# Computed transverse speed of sound, Young's modulus and formation energy for crystals of space group P4/mmm that contain sulfur

For 8 crystals of space group P4/mmm that contain sulfur, we calculated the transverse speed of sound, Young's modulus and formation energy with r2SCAN, using VASP. The results are collected in the table below.

| crystal | transverse speed of sound (km/s) | Young's modulus (GPa) | formation energy (eV/atom) |
|---|---|---|---|
| Sn2TeS | 2.3 | 72.7 | -0.24 |
| Sn3PbSe3S | 2.2 | 77.6 | -0.45 |
| Sn3PbSe2S2 | 2.2 | 78.5 | -0.44 |
| Cd2TeS | 2.2 | 78.9 | -0.45 |
| Sn3PbSeS3 | 2.3 | 80.0 | -0.44 |
| GeSnS2 | 2.7 | 89.3 | -0.23 |
| Ge2TeS | 2.9 | 106.5 | 0.03 |
| Pt2SeS | 1.8 | 109.3 | -0.02 |

Averaged over the 3 crystals that contain lead, the formation energy is -0.44 eV/atom. For the remaining crystals it is -0.18 eV/atom. The Young's modulus and the formation energy largely go together in this set: a higher Young's modulus usually comes with a higher formation energy. Cd2TeS and Sn2TeS run against this pattern. Cd2TeS has the higher Young's modulus (78.9 GPa vs. 72.7 GPa), and still its formation energy, -0.45 eV/atom, is lower than the -0.24 eV/atom found for Sn2TeS.